**A table of maximum zone-centre phonon frequency without LO shift and Debye temperature for crystals of the Cu3Au type**

Calculations with r2SCAN, carried out in VASP 6.6.1, give the maximum zone-centre phonon frequency without LO shift and Debye temperature of the 14 crystals of the Cu3Au type listed below.

```
crystal  max. phonon at Γ, no LO shift (cm⁻¹)  elastic Debye temperature (K)
ThPb3                                   102.4                            136
NiAu3                                   166.8                            149
ThPt3                                   140.1                            203
CaSn3                                   181.8                            217
YIn3                                    163.8                            224
Ag3Pt                                   177.0                            227
LaPd3                                   151.3                            275
InCu3                                   208.5                            293
YGa3                                    211.7                            315
AuRh3                                   207.4                            337
ScIr3                                   261.0                            362
Ni3Sb                                   249.3                            374
CoNi3                                   284.5                            426
YAl3                                    303.0                            529
```

- On the whole, a higher maximum zone-centre phonon frequency without LO shift goes with a higher Debye temperature in this table.
- CaSn3 and LaPd3 run against this tendency: the maximum zone-centre phonon frequency without LO shift of CaSn3 is higher (181.8 cm⁻¹ against 151.3 cm⁻¹), yet its Debye temperature is lower (217 K against 275 K).
- The maximum zone-centre phonon frequency without LO shift spans from 102.4 cm⁻¹ for ThPb3 up to 303.0 cm⁻¹ for YAl3.